Below you will find 11 crystals of three elements with their elastic constant C12, elastic constant C13 and minimum optical phonon frequency, all of them computed with LDA in CP2K.

```
crystal            C12 (GPa)  C13 (GPa)  min. optical phonon at Γ (cm⁻¹)
Al2PN (P-4m2)          68.99     100.75                           115.67
ZnSnO2 (I4mm)         134.00      56.83                           156.82
In2AsP (I-42d)         51.14      51.28                            55.64
Si5Ge3Sn2 (R3m)        41.15      47.45                            35.72
InTlSe3 (R3m)          42.34      36.05                            28.40
Bi2SbSe3 (P3m1)        30.57      32.88                            21.14
GaAlSb2 (R3m)          34.22      28.29                            46.71
Ge2Se3S (P3m1)         49.82      21.82                            26.49
Al2Cd2Se5 (P-3m1)      40.27      21.39                            35.45
Sn3SeS5 (P3m1)         36.78      20.74                            26.33
In2TeSe (R3m)          20.53      14.07                            36.38
```

The lowest elastic constant C13 belongs to In2TeSe, at 14.07 GPa. The highest belongs to Al2PN, at 100.75 GPa. As a rule, a higher elastic constant C12 goes with a higher elastic constant C13 in this table, with some exceptions. This does not hold for Al2Cd2Se5 and Bi2SbSe3. Although Al2Cd2Se5 has a higher elastic constant C12, 40.27 GPa against 30.57 GPa, its elastic constant C13 of 21.39 GPa is lower than the 32.88 GPa of Bi2SbSe3. For the 6 crystals that contain selenium, the average elastic constant C13 is 24.49 GPa. For all the others it is 56.92 GPa.